For each of 10 crystals that contain magnesium, mean nearest-neighbour distance and shear modulus are given. These were obtained with PET-MAD-S 1.6, run in UPET 0.3.1.

| crystal | mean nearest-neighbour distance (Å) | shear modulus (GPa) |
|---|---|---|
| Ca3MgC4N8 (R-3m) | 1.5134 | 26 |
| Mg2MoAs2F (P-6m2) | 2.2350 | 27 |
| MgCu2SeS2 (I-4m2) | 2.2999 | 17 |
| Mg5Cd3S8 (Cmm2) | 2.4680 | 19 |
| Mg4CdSe2S3 (R3m) | 2.4911 | 18 |
| MgCdTeSe (P3m1) | 2.6556 | 13 |
| Mg3SbAs (C2/m) | 2.7215 | 20 |
| Mg4AlSb (R-3m) | 2.8011 | 30 |
| MgAg2 (cubic Laves) | 2.8981 | 24 |
| Mg10AlIn3 (Cm) | 2.9114 | 23 |

No clear relation between the shear modulus and the mean nearest-neighbour distance is seen in this table.